Take 9 crystals that contain iridium. Their density and volume per atom were worked out with PBEsol in VASP, and that is what the table shows. The mean atomic mass is just the formula worked out, not something the calculations produce. These calculations don't tell us whether all of these crystals can actually be made, and some of them exist only on paper.

```
crystal        structure  density (g/cm³)  mean atomic mass (u)  volume per atom (Å³)
Na8PtIrO8           P4/m              4.9                    39                13.179
Zr2Ni4PdIrSi8         Pm              7.0                    59                13.990
LiAuIr2O6             R3             10.6                    68                10.716
Al4Pt3Ir              Pm             12.3                   111                14.916
PtIrSi2           P2_1/m             12.7                   111                14.511
Zn4CdAu2Ir          R-3m             13.1                   120                15.208
Ti5Ir6Mo              Pm             14.0                   124                14.680
IrAs           NiAs type             13.5                   134                16.389
La2IrSn4            Amm2              8.6                   135                26.101
```

La2IrSn4 comes out with the largest volume per atom in the table, 26.101 Å³, while LiAuIr2O6 has the smallest, 10.716 Å³. The volume per atom and the mean atomic mass go the same way on the whole, in that the larger the one, the higher the other, as a rule rather than without fail. Compare Na8PtIrO8 with LiAuIr2O6. The volume per atom is larger for Na8PtIrO8 (13.179 Å³ against 10.716 Å³), but the mean atomic mass of Na8PtIrO8 is lower (39 u against 68 u).